Calculations with SevenNet-l3i5 in SevenNet were carried out for 9 crystals with the Heusler structure. The table gives the resulting lattice parameter a and density.

| crystal | a (Å) | density (g/cm³) |
|---|---|---|
| TiTaRu2 | 6.2673 | 11.63 |
| VFeRu2 | 6.0054 | 9.47 |
| ZnFe2Ru | 5.9177 | 8.91 |
| LiGaAg2 | 6.3853 | 7.46 |
| LiAg2Ge | 6.4406 | 7.34 |
| ZrAlCd2 | 6.8993 | 6.94 |
| TiAlCu2 | 6.0224 | 6.14 |
| Li2InCd | 6.7030 | 5.32 |
| MgSc2Al | 6.9476 | 2.80 |

The highest density in the table belongs to TiTaRu2, at 11.63 g/cm³. The lowest belongs to MgSc2Al, at 2.80 g/cm³. Crystals with a larger lattice parameter a tend to have a lower density. TiTaRu2 and ZnFe2Ru run against this tendency. TiTaRu2 has the larger lattice parameter a of the two (6.2673 Å against 5.9177 Å), yet its density is higher (11.63 g/cm³ against 8.91 g/cm³). Likewise, LiGaAg2 does not follow the tendency when set beside TiAlCu2. Its lattice parameter a is larger (6.3853 Å against 6.0224 Å for TiAlCu2), and yet its density (7.46 g/cm³) is higher than that of TiAlCu2 (6.14 g/cm³). For the 3 entries that contain ruthenium, the density averages 10.00 g/cm³. The remaining entries average 6.00 g/cm³.